### Point defects in crystals that contain oxygen compared by maximum gap near the Fermi level and change in volume per atom

The table below lists the maximum gap near the Fermi level and change in volume per atom of 8 point defects in crystals that contain oxygen, as calculated with PBE+D3(BJ) in GPAW.

| crystal | crystal structure | defect | max. gap near the Fermi level (eV) | change in volume (%) |
|---|---|---|---|---|
| CrO3 | Ama2 | 25% V | 1.4 | −1.37 |
| SnO | Pmn2_1 | 25% F, −0.5% biaxial strain in the (010) plane | 1.1 | −1.23 |
| InBrO | Pmmn | 12.5% S | 1.4 | −1.13 |
| HfTiGe2O8 | Pmm2 | 6.25% Cl | 1.4 | 0.39 |
| Ge2CO2 | I-4m2 | F-doped, −0.5% biaxial strain in the (001) plane, cell of 25 atoms | 1.2 | 2.17 |
| SiO2 | P4_2/mnm | F-doped, cell of 24 atoms | 4.1 | 4.57 |
| SeO2 | Pmc2_1 | P-doped, cell of 24 atoms | 1.0 | 5.44 |
| HfO2 | CdI2 type | Se-doped, cell of 27 atoms | 3.3 | 11.77 |

For this set of crystals, knowing the maximum gap near the Fermi level gives little indication of the change in volume per atom. The maximum gap near the Fermi level ranges from 1.0 eV for P-doped SeO2 to 4.1 eV for F-doped SiO2.